## Computed mean nearest-neighbour distance, density of states near the Fermi level and work function for films with (110) faces that contain niobium

The table that follows reports the mean nearest-neighbour distance, density of states near the Fermi level and work function of 12 films with (110) faces that contain niobium, each calculated with PBE in VASP 6.6.1.

| crystal | crystal structure | film | mean nearest-neighbour distance (Å) | DOS within 0.2 eV of the Fermi level (states/eV per atom) | work function (eV) |
|---|---|---|---|---|---|
| Hf2NbC3(110) | – | 10 Å, Nb at the surface | 2.2226 | 0.503 | 4.30 |
| Ta5Nb2B7(110) | – | 11 Å, Nb at the surface | 2.2578 | 0.504 | 4.05 |
| Nb2W3(110) | – | 11 Å, Nb at the surface | 2.7521 | 0.674 | 4.56 |
| TiNbRu2(110) | P4/mmm | 8.7 Å | 2.6315 | 0.748 | 4.44 |
| NbAlRu2(110) | P4/mmm | 6.6 Å | 2.6109 | 0.792 | 4.63 |
| TaNbTc2(110) | – | 9 Å, Ta at the surface | 2.6756 | 0.818 | 4.55 |
| NbAu(110) | – | 9 Å, Au at the surface | 2.7929 | 0.914 | 4.61 |
| NbMo(110) | – | 9 Å, Mo at the surface | 2.6492 | 0.949 | 4.39 |
| Nb3Ag2(110) | – | 12 Å, Ag at the surface | 2.8393 | 0.978 | 4.04 |
| Nb3ZnNi(110) | I4mm | 7.0 Å | 2.6499 | 1.034 | 4.49 |
| NbAg(110) | – | 9 Å, Ag at the surface | 2.8034 | 1.037 | 4.17 |
| Nb(110) | – | 12 Å, Nb at the surface | 2.7956 | 1.433 | 4.50 |

- The values of the mean nearest-neighbour distance span from 2.2226 Å, found for Hf2NbC3(110), to 2.8393 Å, found for Nb3Ag2(110).
- The mean nearest-neighbour distance and the density of states near the Fermi level largely move together, so a larger mean nearest-neighbour distance mostly comes with a higher density of states near the Fermi level.
- The trend does not hold for Nb2W3(110) and NbMo(110). Although the mean nearest-neighbour distance of Nb2W3(110), 2.7521 Å, is larger than that of NbMo(110), 2.6492 Å, its density of states near the Fermi level is lower, at 0.674 states/eV per atom against 0.949 states/eV per atom.
- With an almost equal mean nearest-neighbour distance, 2.7929 Å for NbAu(110) and 2.7956 Å for Nb(110), the two crystals still differ clearly in their density of states near the Fermi level: 0.914 states/eV per atom against 1.433 states/eV per atom.